Table of density and volume per atom for crystals of space group C2/m

This table contains calculated values of the density and volume per atom for 12 crystals of space group C2/m. The calculations were made with PET-OMat-S+D3(BJ) in UPET 0.3.1. Unlike the other values, the mean atomic mass is obtained from the formula alone.

| crystal | density (g/cm³) | volume per atom (Å³) | mean atomic mass (u) |
|---|---|---|---|
| K4NaCl5 | 2.055 | 28.82 | 36 |
| CaH2CClO3 | 2.426 | 11.77 | 17 |
| Li3Al2GaO6 | 4.023 | 8.27 | 20 |
| LiNbO3 | 4.078 | 12.04 | 30 |
| ZrHf3S8 | 5.665 | 21.58 | 74 |
| GaInO3 | 6.118 | 12.62 | 47 |
| BiSbTe2Se | 7.181 | 30.75 | 133 |
| InBiTe3 | 7.306 | 32.12 | 141 |
| HfSn3O8 | 7.357 | 12.46 | 55 |
| Bi4AsSe4Br | 7.561 | 28.69 | 131 |
| In2CuAuO4 | 7.968 | 14.44 | 69 |
| WTeS | 8.914 | 21.33 | 114 |

The volume per atom mostly increases along with the mean atomic mass. An exception is In2CuAuO4: its mean atomic mass is higher than that of K4NaCl5 (69 u against 36 u), yet its volume per atom is smaller (14.44 Å³ against 28.82 Å³).